For 17 crystals that contain cadmium, bulk modulus and elastic constant C11 were calculated with PET-OMAD-S, using UPET 0.3.1. The results are collected below. The mean atomic mass is not a calculated result. It follows from the chemical formula.

| crystal | structure | bulk modulus (GPa) | mean atomic mass (u) | C11 (GPa) |
|---|---|---|---|---|
| Cd4HgRh2Si | R3m | 72.50 | 110.52 | 124 |
| In2Cd | antifluorite | 39.00 | 114.02 | 45 |
| MgCdSeS | P3m1 | 53.09 | 61.94 | 74 |
| HfCdAu2Sn2 | R3m | 96.62 | 153.71 | 132 |
| Cd4Hg4TeSe4S3 | R3m | 51.44 | 111.98 | 76 |
| LiCdPt6 | P4/mmm | 201.52 | 161.23 | 265 |
| CdGeAs2 | I-42d | 58.67 | 83.72 | 84 |
| Sc2CdSe4 | I-4 | 22.25 | 74.03 | 28 |
| CaMg10Cd | P6/mmm | 30.43 | 32.96 | 52 |
| AlInCdSe4 | I-4 | 32.07 | 81.44 | 46 |
| Cd2TeSe | R3m | 44.42 | 107.85 | 67 |
| ZnCdSe2 | P3m1 | 55.44 | 83.93 | 79 |
| Be2CdS3 | I-4m2 | 79.33 | 37.77 | 135 |
| MgZn2CdTe4 | P3m1 | 41.90 | 97.23 | 64 |
| Cd2SiGeAs4 | I-4 | 61.40 | 78.15 | 90 |
| LiCd2Ru | Heusler | 102.01 | 83.21 | 119 |
| Mg2Cd3Ag3 | P-6m2 | 73.07 | 88.68 | 113 |

The highest bulk modulus belongs to LiCdPt6 with 201.52 GPa, the lowest bulk modulus to Sc2CdSe4 with 22.25 GPa. For most crystals, the higher the bulk modulus, the higher the elastic constant C11. Compare In2Cd and CaMg10Cd. With 39.00 GPa, the bulk modulus of In2Cd is higher than the 30.43 GPa of CaMg10Cd, yet its elastic constant C11, 45 GPa, is lower than 52 GPa.